Table of point defects in crystals that contain oxygen with outward shift of the neighbours, maximum shift of a host atom and gap between filled and empty levels

For 8 point defects in crystals that contain oxygen I ran r2SCAN calculations in VASP. The table gives the resulting outward shift of the neighbours, maximum shift of a host atom and gap between filled and empty levels.

\begin{tabular}{lrrrrr}
\hline
crystal & crystal structure & defect & mean outward shift of neighbours (Å) & max. shift of a host atom (Å) & gap between filled and empty levels (eV) \\
\hline
Zr2HfTiO8 & I-42m & O vacancy (3-fold site), cell of 23 atoms & 0.0 & 0.209 & 0.7 \\
Mg3Zn2CdO6 & P3m1 & Mg vacancy (site 2 of 3), cell of 35 atoms & 0.3 & 0.356 & 0.0 \\
MnRh2O4 & spinel & Rh vacancy, cell of 27 atoms & 0.2 & 0.240 & 0.0 \\
YAlO3 & Imma & Al-on-Y antisite, cell of 40 atoms & -0.3 & 0.542 & 4.9 \\
SrO & rock salt & Sr vacancy, cell of 31 atoms & 0.2 & 0.194 & 0.0 \\
YTaO4 & I-4m2 & O vacancy (next to 1 Ta and 2 Y), cell of 29 atoms & 0.0 & 0.096 & 0.0 \\
BiSbO4 & C2/c & Bi-on-Sb antisite, cell of 36 atoms & 0.1 & 0.134 & 2.5 \\
WO3 & Cmcm & O vacancy (next to 1 W), cell of 31 atoms & 0.3 & 0.416 & 0.0 \\
\hline
\end{tabular}

Where the gap between filled and empty levels is larger, the outward shift of the neighbours is mostly smaller. The Bi-on-Sb antisite in BiSbO4 and the O vacancy in YTaO4 go against this. The Bi-on-Sb antisite in BiSbO4 has the larger gap between filled and empty levels (2.5 eV against 0.0 eV), yet its outward shift of the neighbours is larger: 0.1 Å against 0.0 Å.